**Exercise: surface energy and mean nearest-neighbour distance for films that contain titanium**

This exercise uses 9 films that contain titanium. Their surface energy and mean nearest-neighbour distance come from calculations with PET-OMat-S in UPET.

| crystal | crystal structure | film | surface energy (J/m²) | mean nearest-neighbour distance (Å) |
|---|---|---|---|---|
| ZrTiO4(010) | P2_1/m | 3.6 Å | 0.464 | 1.88 |
| TiTa2Si2(100) | P4/mbm | 13.2 Å | 2.611 | 2.53 |
| TiTaAl4(100) | P2/m | 12.1 Å | 1.653 | 2.72 |
| TiFe2Mo(110) | P4/mmm | 6.3 Å | 2.425 | 2.50 |
| Ti4CrFe2Ni(11-20) | R3m | 10.6 Å | 2.122 | 2.48 |
| Ti2SiC(100) | Pmn2_1 | 6.0 Å | 1.917 | 2.10 |
| TiNi(100) | Cmcm | 5.6 Å | 2.029 | 2.47 |
| TiCrP(10-10) | P-62m | 22.2 Å | 2.362 | 2.40 |
| Ti3Ta2NbC6(100) | C2/m | 14.0 Å | 3.283 | 2.15 |

Is the mean nearest-neighbour distance related to the surface energy here? The table shows no clear link.